Computed transverse speed of sound and elastic constant C13: crystals that contain oxygen

Rigid-ion Morse calculations in LAMMPS give the transverse speed of sound and elastic constant C13 shown below for 13 crystals that contain oxygen.

| crystal | structure | transverse speed of sound (km/s) | C13 (GPa) |
|---|---|---|---|
| BaSrTi2O6 | P4/mmm | 4.04 | 128 |
| Mg3Zn4O7 | R3m | 2.77 | 95 |
| Mn2NiO3 | P-3m1 | 3.86 | 88 |
| BaSrZr2O6 | I-42m | 4.12 | 88 |
| CaZnO2 | R3m | 3.56 | 75 |
| Mg2GeO4 | P-3m1 | 3.53 | 62 |
| Zn4SiGeO8 | P3m1 | 2.60 | 66 |
| Mg3ZnO4 | R-3m | 4.82 | 100 |
| MgSiO3 | R-3 | 4.62 | 82 |
| ZrO2 | I4_1/amd | 3.80 | 120 |
| ZnO | wurtzite | 2.60 | 121 |
| Zn2GeO4 | I-42d | 2.75 | 128 |
| GeO2 | rutile | 5.16 | 184 |

Sorting by the transverse speed of sound gives no clear trend in the elastic constant C13. Of all entries, GeO2 has the highest elastic constant C13, at 184 GPa, and Mg2GeO4 the lowest, at 62 GPa.